## Crystals of two elements: elastic constant C44, minimum optical phonon frequency, effective hole mass and effective electron mass

Here we collect the elastic constant C44, minimum optical phonon frequency, effective hole mass and effective electron mass of 13 crystals of two elements. The values come from calculations with PBE, run in the unnamed plane-wave code.

| crystal | C44 (GPa) | min. optical phonon at Γ (cm⁻¹) | hole mass (mₑ) | electron mass (mₑ) |
|---|---|---|---|---|
| Rh2O3 (R-3c) | 146 | 187.2 | 2.2 | 2.64 |
| SnO2 (rutile) | 85 | 110.1 | 1.5 | 0.17 |
| SiO2 (rutile) | 227 | 221.0 | 1.3 | 0.42 |
| Si3N4 (P6_3/m) | 100 | 176.4 | 1.0 | 0.50 |
| SiC (R3m) | 160 | 162.8 | 0.6 | 0.35 |
| B6Sb (R-3m) | 132 | 160.8 | 0.5 | 0.22 |
| AlP (wurtzite) | 38 | 105.1 | 0.4 | 0.33 |
| GaN (wurtzite) | 89 | 136.2 | 0.4 | 0.16 |
| SnC7 (P-43m) | 204 | 303.2 | 0.4 | 0.48 |
| B2Te5 (I4/m) | 15 | 77.8 | 0.3 | 0.36 |
| GaP (wurtzite) | 42 | 77.1 | 0.2 | 0.18 |
| Si9Ge5 (R3m) | 52 | 45.6 | 0.2 | 0.27 |
| InP (wurtzite) | 26 | 52.0 | 0.1 | 0.04 |

The effective electron mass ranges from 0.04 mₑ for InP to 2.64 mₑ for Rh2O3. There is a trend between the minimum optical phonon frequency and the effective electron mass. Crystals with a higher minimum optical phonon frequency mostly show a larger effective electron mass. An exception is B6Sb. Its minimum optical phonon frequency of 160.8 cm⁻¹ is higher than the 77.8 cm⁻¹ of B2Te5. Its effective electron mass of 0.22 mₑ is smaller than the 0.36 mₑ of B2Te5. GaN and Si9Ge5 also break the trend. GaN has the higher minimum optical phonon frequency, 136.2 cm⁻¹ compared with 45.6 cm⁻¹. But its effective electron mass, 0.16 mₑ, is smaller than the 0.27 mₑ of Si9Ge5. Crystals that contain oxygen number 3. On average their effective electron mass is 1.08 mₑ, against 0.29 mₑ for the others.